**Crystals of space group F-43m that contain oxygen: calculated lattice parameter a and maximum zone-centre phonon frequency without LO shift**

Below are lattice parameter a and maximum zone-centre phonon frequency without LO shift for 10 crystals of space group F-43m that contain oxygen. All numbers come from SevenNet-l3i5 calculations run in SevenNet.

| crystal | a (Å) | max. phonon at Γ, no LO shift (cm⁻¹) |
|---|---|---|
| ZnIn4CdO8 | 9.2007 | 591 |
| MgZnAl4O8 | 8.1748 | 739 |
| BaSrHfPbO6 | 8.4847 | 751 |
| CaAlPbBiO6 | 8.0217 | 760 |
| CaScPbBiO6 | 8.3186 | 789 |
| SrZrTiPbO6 | 8.1520 | 811 |
| BaSrYTaO6 | 8.4852 | 816 |
| CsLiMoO4 | 8.5737 | 905 |
| CsLiWO4 | 8.6169 | 923 |
| TiSiO4 | 7.9570 | 1031 |

The lattice parameter a ranges from 7.9570 Å for TiSiO4 to 9.2007 Å for ZnIn4CdO8. For these entries, lattice parameter a and maximum zone-centre phonon frequency without LO shift appear unrelated.

Some of these crystals exist only on paper. Calculations like these cannot say which ones can be made.